# Calculated values of density and formation energy for crystals that contain hafnium

Calculations with PBE in VASP gave the density and formation energy of 12 crystals that contain hafnium, which are listed in the table.

| crystal | density (g/cm³) | formation energy (eV/atom) |
|---|---|---|
| HfV2Si3C6 (P31m) | 5.161 | 0.001 |
| Hf2WSnS8 (C2/m) | 5.446 | −0.954 |
| HfTi2WO8 (P-4m2) | 6.434 | −2.822 |
| HfTiSe4 (P2_1/m) | 6.758 | −1.091 |
| Zr3Hf2Se10 (R-3m) | 7.043 | −1.020 |
| Sr2HfTaO6 (P4/mmm) | 7.589 | −3.109 |
| HfCo2MoSi2 (Pmn2_1) | 9.224 | −0.694 |
| HfAlNi6 (P4/mmm) | 9.535 | −0.492 |
| Hf3InN4 (Pm-3m) | 12.071 | −1.108 |
| Hf3MoN2 (Cc) | 12.646 | −1.062 |
| Hf4TaN5 (I4/mmm) | 13.965 | −1.574 |
| HfTa2W4N7 (C2/m) | 14.901 | −0.515 |

Across the entries, the density and the formation energy varied without a clear pattern between them. Some of the crystals here exist only on paper, and the calculations did not indicate which of them can be made.